Data brief on crystals that contain cobalt: net spin moment per atom outside the frozen 4f shells and volume per atom

I ran PBE calculations in VASP on 11 crystals that contain cobalt, and the table below collects their net spin moment per atom outside the frozen 4f shells and volume per atom. I took the mean atomic mass from the formula, not from the calculations.

\begin{tabular}{lrrrr}
\hline
crystal & structure & net moment per atom, without frozen 4f (μB) & mean atomic mass (u) & volume per atom (Å³) \\
\hline
NdCoB4 & Pbam & 0.00 & 41 & 10.15 \\
Ho3Co11B4 & P6/mmm & 0.38 & 66 & 11.75 \\
HoCo4B & P6/mmm & 0.63 & 69 & 12.27 \\
TmCo6Ge6 & P6/mmm & 0.00 & 74 & 13.50 \\
CsTmCoS3 & Cmcm & 0.00 & 76 & 26.55 \\
Ho3GaCo3Ge8 & Pm-3m & 0.00 & 88 & 16.98 \\
Nd2Zn3Co2Sn & Cmcm & 0.21 & 90 & 19.78 \\
Pr3Ga8CoSn2 & Pmmm & 0.00 & 91 & 21.63 \\
Tm9Co5Si8 & Immm & 0.03 & 93 & 18.06 \\
NdCo3Sn6 & Pmmn & 0.00 & 103 & 20.44 \\
Sm5CoRh7Sn15 & Pm & 0.00 & 118 & 21.73 \\
\hline
\end{tabular}

Where the mean atomic mass is higher, the volume per atom is usually larger too. Tm9Co5Si8 and CsTmCoS3 do not fit the tendency. With 93 u against 76 u, Tm9Co5Si8 has the higher mean atomic mass, while its volume per atom of 18.06 Å³ is smaller than the 26.55 Å³ of CsTmCoS3. Averaged over the 3 crystals that contain boron, the volume per atom is 11.39 Å³, against 19.83 Å³ for the rest. The volume per atom is largest for CsTmCoS3 and smallest for NdCoB4, at 26.55 Å³ and 10.15 Å³ respectively. PBE usually gives volumes slightly larger than measured, and so densities slightly too low.